Calculated band gaps for crystals that contain bromine

We calculated the band gaps of 8 crystals that contain bromine with PBE0@PBE, using GPAW. The results are listed below. These calculations start from structures relaxed with r2SCAN+D3(BJ). The mean atomic mass was obtained from the formula and is not an output of the runs.

| crystal | band gap (eV) | mean atomic mass (u) |
|---|---|---|
| AuBr (P4_2/ncm) | 3.196 | 138 |
| Cd3Br4Cl2 (P-1) | 4.754 | 81 |
| TeBr4 (I4_1/amd) | 3.908 | 89 |
| SbBr3 (R-3) | 4.082 | 90 |
| BiBr3 (P2_1/c) | 4.163 | 112 |
| SiBr4 (P2_1/c) | 6.141 | 70 |
| MoTe4Br (P-1) | 1.853 | 114 |
| WAsBr (P6_3mc) | 1.839 | 113 |

Compared pair by pair, the crystal whose band gap is larger usually has the lower mean atomic mass. The tendency does not hold for AuBr and WAsBr. Although AuBr has a larger band gap (3.196 eV against 1.839 eV), its mean atomic mass of 138 u is higher than the 113 u of WAsBr.